The table below lists the calculated band gap, electronic permittivity and effective hole mass of 10 crystals that contain gallium, obtained with r2SCAN in the unnamed code. Before these calculations, all structures were relaxed with PBE. Only the mean atomic mass is not computed here. It is fixed by the formula of each crystal.

| crystal | structure | band gap (eV) | electronic relative permittivity | hole mass (mₑ) | mean atomic mass (u) |
|---|---|---|---|---|---|
| Ga2CdTe4 | I-4 | 1.5 | 8.709 | 0.263 | 109 |
| Ga2CdSe4 | I-4 | 1.8 | 6.635 | 0.367 | 81 |
| Ga2CdS4 | I-4 | 2.6 | 5.382 | 0.544 | 54 |
| YGa5N6 | P3m1 | 1.9 | 6.059 | 0.635 | 43 |
| ScGa5N6 | P3m1 | 2.3 | 5.777 | 0.564 | 40 |
| Sc3GaInN5 | Cm | 1.9 | 8.678 | 0.480 | 39 |
| Al3GaIn2N6 | P1 | 2.3 | 5.364 | 0.556 | 39 |
| ScGa2N3 | P6_3mc | 2.5 | 5.948 | 0.649 | 38 |
| Sc3Ga2N5 | C2/m | 1.6 | 8.620 | 0.478 | 34 |
| KGaF4 | I-4m2 | 6.0 | 1.887 | 4.186 | 31 |

Of all entries, KGaF4 shows the largest effective hole mass, 4.186 mₑ, and Ga2CdTe4 the smallest, 0.263 mₑ. There is a general trend for the effective hole mass to be larger where the band gap is larger. Still, there are departures from the trend, such as Ga2CdS4 and YGa5N6. Here Ga2CdS4 has the larger band gap, at 2.6 eV against 1.9 eV, while its effective hole mass is smaller, at 0.544 mₑ against 0.635 mₑ. For the series Ga2CdS4 0.544 mₑ, Ga2CdSe4 0.367 mₑ, Ga2CdTe4 0.263 mₑ, where only one element changes down a group, the effective hole mass goes down at every step.